Below you'll find density of states near the Fermi level and net spin moment per atom for 15 films with (100) faces. These are calculated values. I used the unnamed code with r2SCAN. The structures were relaxed first, with PBE. These calculations used them as they were.

```
crystal,crystal structure,film,DOS within 0.2 eV of the Fermi level (states/eV per atom),net moment per atom (μB)
LiLaVO4(100),P4/nmm,7.6 Å,0.184,0.1
Mn2AlAs(100),P2_1,14.1 Å,0.508,1.4
TaMn(100),Cmmm,11.1 Å,0.959,1.0
Mn2AlSb(100),P2_1,14.8 Å,0.564,1.5
TiFeB2(100),Pmn2_1,9.1 Å,0.491,0.4
VO2(100),P4_2/mnm,9.2 Å,0.335,0.3
NbMnGe2Sn2(100),–,"8 Å, Sn at the surface",0.643,0.5
NbMnSi2Ge2(100),–,"8 Å, Si at the surface",0.437,0.4
Ni2PtRu(100),–,"9 Å, Ru at the surface",1.091,1.0
FeCo(100),Cmmm,5.6 Å,0.613,2.4
TiNbO4(100),I-4m2,5.9 Å,0.192,0.1
AlFe6AsN2(100),I-42m,5.2 Å,0.655,1.4
Mn4Al2PbSb(100),–,"10 Å, Pb at the surface",0.604,1.6
Fe2CoNi(100),Imm2,6.2 Å,0.705,2.1
TiVO4(100),Pmn2_1,8.7 Å,0.164,0.2
```

There is a rough trend. A higher density of states near the Fermi level mostly comes with a larger net spin moment per atom. FeCo(100) and Ni2PtRu(100) are a counterexample. With 1.091 states/eV per atom against 0.613 states/eV per atom, Ni2PtRu(100) has the higher density of states near the Fermi level. But its net spin moment per atom is smaller: 1.0 μB, against 2.4 μB for FeCo(100). I split the table. The 4 crystals that contain oxygen average 0.219 states/eV per atom in density of states near the Fermi level. The remaining ones average 0.661 states/eV per atom.